This brief covers 11 crystals of space group Aem2 that contain selenium. For each, it gives lattice parameter b, formation energy and lattice parameter a. The values come from PET-OMat-S calculations run in UPET.

| crystal | b (Å) | formation energy (eV/atom) | a (Å) |
|---|---|---|---|
| TiZnCu2Se2S2 | 7.91 | -0.614 | 7.714 |
| BeCu2SnSe4 | 7.95 | -0.344 | 7.997 |
| GaCuSiSe4 | 8.07 | -0.411 | 8.045 |
| Cu2ZnSnSe4 | 8.15 | -0.339 | 8.199 |
| Zn4TeSe2S | 8.18 | -0.653 | 8.180 |
| ZrZnCu2Se4 | 8.22 | -0.576 | 7.994 |
| In2CuAgSe4 | 8.48 | -0.400 | 8.482 |
| CuAgHgGeSe4 | 8.53 | -0.193 | 8.332 |
| CdAg2SnSe4 | 8.78 | -0.291 | 8.692 |
| Ag2HgGeTe3Se | 9.03 | -0.135 | 8.948 |
| CdAg2SnTe2Se2 | 9.15 | -0.230 | 8.998 |

The lattice parameter a and the lattice parameter b tend to rise together. Crystals with a larger lattice parameter a mostly have a larger lattice parameter b. GaCuSiSe4 and ZrZnCu2Se4 form an exception. GaCuSiSe4 has a larger lattice parameter a (8.045 Å against 7.994 Å). Its lattice parameter b is smaller all the same (8.07 Å against 8.22 Å). A mean lattice parameter a of 8.690 Å holds for the 5 crystals that contain silver. The remaining ones average 8.021 Å.